The table lists the elastic constant C11 and formation energy of 8 crystals that contain lead, which we calculate with PET-OMat-S in UPET.

```
crystal,C11 (GPa),formation energy (eV/atom)
MnAl2RePb2 (P-4m2),142.22,0.21
Ge3Pb (P6_3mc),75.03,0.18
Ge5Sn2Pb3 (I-4m2),74.53,0.17
Li4InAuPb2 (R-3m),67.66,-0.34
ZnPbS2 (R3m),63.90,-0.53
ZnPbS2 (P-4m2),61.40,-0.50
HgPb3Se4 (R-3m),25.05,-0.42
NaPb (CsCl type),21.44,-0.14
```

In most cases, a higher formation energy goes with a higher elastic constant C11. The tendency does not hold for NaPb and ZnPbS2 (R3m). Although NaPb has the higher formation energy of the two, −0.14 eV/atom against −0.53 eV/atom, its elastic constant C11 of 21.44 GPa is lower than the 63.90 GPa of ZnPbS2 (R3m).